Calculations with r2SCAN in VASP supply the surface energy, density of states near the Fermi level and mean nearest-neighbour distance of the 18 films with (100) faces shown below.

```
crystal	crystal structure	film	surface energy (J/m²)	DOS within 0.2 eV of the Fermi level (states/eV per atom)	mean nearest-neighbour distance (Å)
GaSb(100)	I-4m2	10.9 Å	0.3	0.333	2.8831
Ag5Au4(100)	I4/mmm	8.6 Å	1.1	0.282	2.8312
SrAl4(100)	I4/mmm	11.0 Å	0.9	0.334	2.7951
Ag2PdSn(100)	Pmmn	7.0 Å	0.8	0.399	2.7939
W5Mo(100)	C2/m	14.2 Å	4.3	0.661	2.6844
TiSi(100)	Cmmm	9.0 Å	1.7	0.737	2.6284
Cu3Ge(100)	Pmmn	6.2 Å	1.1	0.383	2.5680
SrCu2As2(100)	I4/mmm	6.2 Å	0.9	0.367	2.5463
PdPtSiGe(100)	Pmn2_1	5.4 Å	1.4	0.461	2.4082
CoPtSiGe(100)	Pmn2_1	5.2 Å	1.8	0.565	2.2962
NiSi2P3(100)	Imm2	5.2 Å	1.0	0.372	2.2023
Mo2SiC(100)	Pmn2_1	7.5 Å	2.7	0.692	2.1228
TaWN2(100)	Imm2	5.8 Å	2.6	0.590	2.0983
ZrTiN(100)	Pmn2_1	7.9 Å	2.4	0.820	2.0606
Si7C(100)	C2/m	7.5 Å	-0.1	0.310	2.0560
Si3GeC2(100)	I-4m2	6.5 Å	1.4	0.180	1.9307
RuWO4(100)	Cmmm	13.5 Å	1.5	0.568	1.9190
TiNbO4(100)	I-4m2	7.8 Å	0.8	0.258	1.8901
```

The density of states near the Fermi level ranges from 0.180 states/eV per atom for Si3GeC2(100) to 0.820 states/eV per atom for ZrTiN(100). Crystals with a higher surface energy tend, on the whole, to have a higher density of states near the Fermi level as well. The tendency does not hold for Si3GeC2(100) and Ag2PdSn(100). With a surface energy of 1.4 J/m², Si3GeC2(100) lies above Ag2PdSn(100) at 0.8 J/m², yet the density of states near the Fermi level of Si3GeC2(100) is lower, with 0.180 states/eV per atom against 0.399 states/eV per atom. A mean density of states near the Fermi level of 0.606 states/eV per atom is found for the 3 crystals that contain tungsten, and one of 0.433 states/eV per atom for all other crystals in the table.